The following values of density, density of states near the Fermi level and volume per atom were calculated for 11 crystals of three elements with LDA, using SIESTA 5.4.2. The mean atomic mass is derived from the formula of each crystal and is not a calculated quantity.

| crystal | density (g/cm³) | DOS within 0.2 eV of the Fermi level (states/eV per atom) | mean atomic mass (u) | volume per atom (Å³) |
|---|---|---|---|---|
| TaMoSe4 (P-6m2) | 8.161 | 0.445 | 98.80 | 20.102 |
| CuSnO2 (I4mm) | 5.880 | 0.524 | 53.56 | 15.126 |
| BaSn2Sb2 (P-3m1) | 6.139 | 0.590 | 123.65 | 33.449 |
| ReWSe4 (P-6m2) | 9.733 | 0.556 | 114.32 | 19.503 |
| Ni6Ge2P (P-62m) | 8.767 | 0.219 | 58.71 | 11.120 |
| LiAl2Pt (Heusler) | 7.863 | 0.236 | 64.00 | 13.516 |
| TaSeS (P6_3mc) | 8.225 | 0.810 | 97.33 | 19.650 |
| LiNi2Ge (Heusler) | 7.645 | 0.600 | 49.24 | 10.695 |
| Al3Ni2Ru (P4/mmm) | 6.922 | 0.367 | 49.90 | 11.972 |
| MgGaNi2 (Heusler) | 7.267 | 0.568 | 52.85 | 12.077 |
| ZrHfC2 (R-3m) | 9.959 | 0.148 | 73.43 | 12.244 |

The volume per atom is mostly larger where the mean atomic mass is higher, though not in every case. The tendency does not hold for Ni6Ge2P and MgGaNi2. The mean atomic mass of Ni6Ge2P is higher, 58.71 u against 52.85 u, but its volume per atom, 11.120 Å³, is smaller than that of MgGaNi2, 12.077 Å³.